The table lists the distance to the site's neighbours and change in volume per atom of 9 point defects in crystals that contain indium, all calculated with PET-OMAD-S in UPET 0.3.1.

```
crystal     crystal structure                      defect  mean distance to neighbours (Å)  change in volume (%)
Ga5InBAs7                 R3m                      20% Be                             2.31                -3.875
GaInAsN            I2_12_12_1  Al-doped, cell of 32 atoms                             2.22                -1.849
AlGa4InSb6               P3m1  Si-doped, cell of 36 atoms                             2.63                -0.168
Ga2In3                 I4/mmm  Mg-doped, cell of 25 atoms                             3.26                -1.137
InTe                   I4/mcm                    6.25% Zn                             2.70                -1.837
Ga4InN5                   R3m  Zn-doped, cell of 30 atoms                             2.03                 0.255
InCuSe2                 I-42d                      25% Sb                             2.76                 2.338
Al3InC3                 P-6m2  Tl-doped, cell of 28 atoms                             2.14                 0.261
Ga2InSb3                 P3m1  Zn-doped, cell of 24 atoms                             2.60                -2.139
```

As far as this table goes, the distance to the site's neighbours does not follow the change in volume per atom in any clear way. Of the crystals in the table, Mg-doped Ga2In3 has the largest distance to the site's neighbours, at 3.26 Å, and Zn-doped Ga4InN5 the smallest, at 2.03 Å.